Here we look at 12 crystals that contain molybdenum. The table shows their mean nearest-neighbour distance and density. We calculated these values with PBE, using Quantum ESPRESSO. The average atomic mass is given for reference. It follows from the formula of each crystal.

<table>
<tr><th>crystal</th><th>structure</th><th>mean atomic mass (u)</th><th>mean nearest-neighbour distance (Å)</th><th>density (g/cm³)</th></tr>
<tr><td>MoB4</td><td>Immm</td><td>27.8</td><td>1.8641</td><td>5.4</td></tr>
<tr><td>HfIrMo2O8</td><td>C2/m</td><td>57.6</td><td>2.0070</td><td>8.1</td></tr>
<tr><td>Ti3MoN2</td><td>Imm2</td><td>44.6</td><td>2.0286</td><td>5.9</td></tr>
<tr><td>TiMoN</td><td>I4_1md</td><td>52.6</td><td>2.0555</td><td>7.2</td></tr>
<tr><td>Mo2N</td><td>I4_1/amd</td><td>68.6</td><td>2.0924</td><td>9.4</td></tr>
<tr><td>CuMo</td><td>P4/mmm</td><td>79.7</td><td>2.5894</td><td>9.6</td></tr>
<tr><td>WMoSi4</td><td>C2/m</td><td>65.4</td><td>2.6073</td><td>8.0</td></tr>
<tr><td>WMo4</td><td>I4/mmm</td><td>113.5</td><td>2.6483</td><td>11.6</td></tr>
<tr><td>NiAgMo2</td><td>Pmm2</td><td>89.6</td><td>2.6662</td><td>10.0</td></tr>
<tr><td>WMo</td><td>R-3m</td><td>139.9</td><td>2.7233</td><td>14.2</td></tr>
<tr><td>Nb2WMo3</td><td>P3m1</td><td>109.6</td><td>2.7671</td><td>11.0</td></tr>
<tr><td>Mo3Sb7</td><td>Im-3m</td><td>114.0</td><td>2.8266</td><td>8.4</td></tr>
</table>

Which crystal has the highest density? The answer is WMo, with 14.2 g/cm³. The lowest density is found for MoB4, with 5.4 g/cm³. Now compare the density with the mean atomic mass. Crystals with a higher density mostly have a higher mean atomic mass as well. This is a tendency, not a strict rule. Not every crystal follows this trend. Compare NiAgMo2 with Mo3Sb7. NiAgMo2 has the higher density of the two, 10.0 g/cm³ against 8.4 g/cm³. Yet its mean atomic mass is lower, 89.6 u against 114.0 u. The atoms of Mo3Sb7 are heavier than those of NiAgMo2. Even so, Mo3Sb7 is the less dense crystal. The reason is the room its atoms take up. The volume per atom is 22.57 Å³ for Mo3Sb7 and 14.92 Å³ for NiAgMo2. Density is mean atomic mass divided by volume per atom, so the larger volume decides it. The table contains 4 crystals that contain tungsten. For these, the mean density comes to 11.2 g/cm³. For all others it comes to 8.0 g/cm³.